Calculated minimum optical phonon frequency, basal-plane lattice thermal conductivity at 300 K, shear modulus and maximum zone-centre phonon frequency without LO shift of crystals that contain tellurium

In the table, 10 crystals that contain tellurium are given with their minimum optical phonon frequency, basal-plane lattice thermal conductivity at 300 K, shear modulus and maximum zone-centre phonon frequency without LO shift, which were obtained from PET-MAD-S 1.6+D3(BJ) calculations in UPET 0.3.1.

```
crystal,min. optical phonon at Γ (cm⁻¹),basal-plane lattice thermal conductivity at 300 K (W/(m K)),shear modulus (GPa),"max. phonon at Γ, no LO shift (cm⁻¹)"
Zn2Cd3Te5 (R3m),21.06,4,16.42,194.3
ZnCd4Te3Se2 (R3m),20.63,3,15.24,220.0
Mg3Te2Se (I-4m2),52.82,12,14.84,311.7
ZnTe (wurtzite),45.15,27,24.22,185.6
AsTeI (P3m1),68.37,6,14.43,215.1
Cd4HgTe3Se2 (R3m),17.52,1,13.15,183.5
MgCd4Te3Se2 (R3m),21.74,3,13.35,307.6
Mg3Te2S (I-4m2),53.18,12,16.15,333.8
MgTe (wurtzite),39.87,12,12.38,284.7
Cd3Hg2Te5 (R3m),12.73,1,9.99,157.5
```

Averaged over the 5 crystals that contain cadmium, the basal-plane lattice thermal conductivity at 300 K is 2 W/(m K). For the remaining crystals, the average is 14 W/(m K). In general, the minimum optical phonon frequency is higher where the basal-plane lattice thermal conductivity at 300 K is higher. ZnTe and AsTeI go against this. Although the basal-plane lattice thermal conductivity at 300 K of ZnTe (27 W/(m K)) is higher than that of AsTeI (6 W/(m K)), a lower minimum optical phonon frequency is obtained for ZnTe: 45.15 cm⁻¹ against 68.37 cm⁻¹.